Using VASP at the revM06 level, we obtained the density, volume per atom and band gap of 7 crystals of three elements, as listed below. The mean atomic mass is not a calculated quantity but follows directly from the chemical formula.

\begin{tabular}{lrrrr}
\hline
crystal & mean atomic mass (u) & density (g/cm³) & volume per atom (Å³) & band gap (eV) \\
\hline
Al3GaO6 (R3) & 24.67 & 4.712 & 8.69 & 9.231 \\
AlGaO3 (R3c) & 28.94 & 5.348 & 8.99 & 8.256 \\
AlGa3O6 (R3) & 33.21 & 5.911 & 9.33 & 7.588 \\
LaAlO3 (cubic perovskite) & 42.78 & 6.541 & 10.86 & 6.766 \\
LaAlS3 (cubic perovskite) & 52.41 & 4.280 & 20.33 & 1.985 \\
AlAgTe2 (I-42d) & 97.51 & 5.262 & 30.77 & 3.584 \\
AlAuTe2 (I-42d) & 119.79 & 6.635 & 29.98 & 2.712 \\
\hline
\end{tabular}

Al3GaO6 shows the largest band gap in the set, 9.231 eV, and LaAlS3 the smallest, 1.985 eV. Crystals with a larger band gap tend to have a lower mean atomic mass. One departure from this trend involves AlAgTe2 and LaAlS3: although the band gap of AlAgTe2 is larger (3.584 eV versus 1.985 eV), its mean atomic mass, 97.51 u, is higher than that of LaAlS3, 52.41 u. A mean band gap of 7.960 eV is found for the 4 crystals that contain oxygen, and one of 2.760 eV for all others.